Crystals that contain bismuth: calculated basal-plane product of resistivity and mean free path, maximum zone-centre phonon frequency without LO shift, volume per atom and basal-plane Drude plasma energy

Listed below are the calculated basal-plane product of resistivity and mean free path, maximum zone-centre phonon frequency without LO shift, volume per atom and basal-plane Drude plasma energy of 6 crystals that contain bismuth. All values come from PBE calculations carried out in VASP.

\begin{tabular}{lrrrrr}
\hline
crystal & structure & basal-plane product of resistivity and mean free path (×10⁻¹⁶ Ω m²) & max. phonon at Γ, no LO shift (cm⁻¹) & volume per atom (Å³) & basal-plane Drude plasma energy (eV) \\
\hline
CuBi & NiAs type & 8.67 & 186 & 21.97 & 8.1 \\
CdBi2 & P6/mmm & 10.71 & 77 & 30.65 & 7.0 \\
CuAuSnBi & P3m1 & 9.25 & 179 & 22.98 & 7.7 \\
RhBi & NiAs type & 8.49 & 189 & 21.62 & 6.4 \\
AgBi2 & R-3m & 8.26 & 109 & 27.49 & 8.5 \\
HgBi2 & P6/mmm & 12.29 & 82 & 30.88 & 6.8 \\
\hline
\end{tabular}

The highest maximum zone-centre phonon frequency without LO shift in the table belongs to RhBi, at 189 cm⁻¹, and the lowest to CdBi2, at 77 cm⁻¹. On the whole, a larger volume per atom goes together with a lower maximum zone-centre phonon frequency without LO shift in this table. One exception concerns HgBi2 and CdBi2. The volume per atom is larger for HgBi2 (30.88 Å³) than for CdBi2 (30.65 Å³), while the maximum zone-centre phonon frequency without LO shift of HgBi2, at 82 cm⁻¹, is higher than that of CdBi2, at 77 cm⁻¹.